Using PBE in the unnamed code, we calculated the elastic constant C33, bulk modulus and band gap of 12 crystals of space group R3m that contain nitrogen, and the results are listed below.

| crystal | C33 (GPa) | bulk modulus (GPa) | band gap (eV) |
|---|---|---|---|
| SiGe4SnN8 | 457.2 | 210.71 | 1.4 |
| Ge2SnN4 | 393.9 | 185.64 | 0.7 |
| YSc3InN5 | 364.2 | 180.91 | 0.5 |
| B4P3N | 480.6 | 180.37 | 0.9 |
| Ga2In3N5 | 279.8 | 135.04 | 0.0 |
| AlGaIn5N7 | 272.8 | 133.59 | 0.0 |
| Al2Ga2AsN3 | 249.4 | 125.38 | 0.0 |
| Al4P3N | 206.4 | 92.77 | 0.4 |
| Ga4P3N | 186.9 | 85.35 | 0.0 |
| In4P3N | 132.5 | 65.66 | 0.0 |
| SrCaNCl | 95.9 | 52.29 | 2.1 |
| BaCaNCl | 89.2 | 46.51 | 1.8 |

A higher elastic constant C33 mostly comes with a higher bulk modulus in this table, though not in every case. Counterexample: B4P3N, elastic constant C33 480.6 GPa, bulk modulus 180.37 GPa, against Ge2SnN4, elastic constant C33 393.9 GPa, bulk modulus 185.64 GPa. The elastic constant C33 is higher for B4P3N, the bulk modulus lower. The table spans elastic constant C33 values from 89.2 GPa for BaCaNCl up to 480.6 GPa for B4P3N.